**Crystals of four elements: computed maximum zone-centre phonon frequencies without LO shift**

For 9 crystals of four elements, the maximum zone-centre phonon frequencies without LO shift were calculated with PBE using SIESTA, and the results are collected in the following table. The mean atomic mass in the table is not a result of the calculations but follows from the formula.

\begin{tabular}{lrrr}
\hline
crystal & structure & max. phonon at Γ, no LO shift (cm⁻¹) & mean atomic mass (u) \\
\hline
Lu2AlGaO6 & R3 & 647.6 & 54 \\
AlInSbP & R3m & 402.7 & 74 \\
SrLi4Te2Br2 & P4/mmm & 442.6 & 59 \\
Li2TaSbO6 & R-3 & 801.4 & 41 \\
SrCdPCl & Pmm2 & 288.1 & 67 \\
RbKCu2O3 & R-3m & 703.2 & 43 \\
Na6LiCuS4 & C2/m & 485.6 & 28 \\
ZnHgTeS & Pmm2 & 246.8 & 106 \\
MgCd2HgTe4 & Cm & 245.1 & 120 \\
\hline
\end{tabular}

The maximum zone-centre phonon frequency without LO shift spans from 245.1 cm⁻¹ for MgCd2HgTe4 up to 801.4 cm⁻¹ for Li2TaSbO6. Where the mean atomic mass is higher, the maximum zone-centre phonon frequency without LO shift is mostly lower. Compared with Na6LiCuS4, RbKCu2O3 has the higher mean atomic mass (43 u against 28 u). Even so, its maximum zone-centre phonon frequency without LO shift is higher: 703.2 cm⁻¹ against 485.6 cm⁻¹.